Below, the table shows the band gap and formation energy of 9 crystals of space group Cm that contain nitrogen, as we calculate them with PBEsol in CP2K 2026.2. We do not calculate the mean atomic mass. We take it from the formula of each crystal.

```
crystal	mean atomic mass (u)	band gap (eV)	formation energy (eV/atom)
Zr5HfN6	59.9	0.0	-2.009
HfTiCN	63.1	0.0	-1.536
Sc2AlInN4	36.0	1.2	-1.257
Y3Sc2BN6	37.6	0.5	-1.516
Ta5NbN6	90.1	0.0	-1.470
YSc2AlN4	32.7	0.3	-1.743
Al2B3N5	15.6	2.4	-1.134
Y3Sc2AlN6	39.0	0.2	-1.788
Y3Sc2GaN6	42.5	0.3	-1.637
```

Crystals with a larger band gap tend to have a lower mean atomic mass. Y3Sc2BN6 does not follow this trend. Its band gap is larger than that of YSc2AlN4 (0.5 eV against 0.3 eV), but its mean atomic mass is higher (37.6 u against 32.7 u).

Averaged over the 4 crystals that contain aluminium, the band gap is 1.0 eV. For the remaining crystals, the mean is 0.2 eV. Here only one element changes, each time to the one below it in the same group, and the band gap goes up at some steps and down at others (Y3Sc2BN6 0.5 eV, Y3Sc2AlN6 0.2 eV, Y3Sc2GaN6 0.3 eV).